Calculations with r2SCAN in GPAW 26.7.0 supplied the formation energy, maximum zone-centre phonon frequency without LO shift and lattice parameter a of the 10 crystals of space group I4/mmm shown in the table. The mean atomic mass is given by the composition alone and requires no calculation of the crystal.

| crystal | mean atomic mass (u) | formation energy (eV/atom) | max. phonon at Γ, no LO shift (cm⁻¹) | a (Å) |
|---|---|---|---|---|
| TiAl3 | 32.2 | −0.439 | 363 | 3.824 |
| Cr2Al | 43.7 | 0.043 | 403 | 2.934 |
| MoSi2 | 50.7 | −0.462 | 439 | 3.207 |
| CeCu2Si2 | 64.7 | −0.597 | 431 | 4.072 |
| TaAl3 | 65.5 | −0.374 | 367 | 3.839 |
| SrFe2As2 | 69.8 | −0.398 | 322 | 3.925 |
| Cr2In | 72.9 | 0.436 | 353 | 3.023 |
| ZrGa3 | 75.1 | −0.544 | 251 | 3.882 |
| AlAu2 | 140.3 | −0.305 | 195 | 3.339 |
| HfAu2 | 190.8 | −0.596 | 145 | 3.562 |

The maximum zone-centre phonon frequency without LO shift is highest for MoSi2, with 439 cm⁻¹, and lowest for HfAu2, with 145 cm⁻¹. A higher mean atomic mass tends to go with a lower maximum zone-centre phonon frequency without LO shift, although not in every case. One departure from the trend concerns CeCu2Si2 and TiAl3. The mean atomic mass is 64.7 u for CeCu2Si2 and 32.2 u for TiAl3, while the maximum zone-centre phonon frequency without LO shift is 431 cm⁻¹ and 363 cm⁻¹ respectively, so the maximum zone-centre phonon frequency without LO shift of CeCu2Si2 is higher.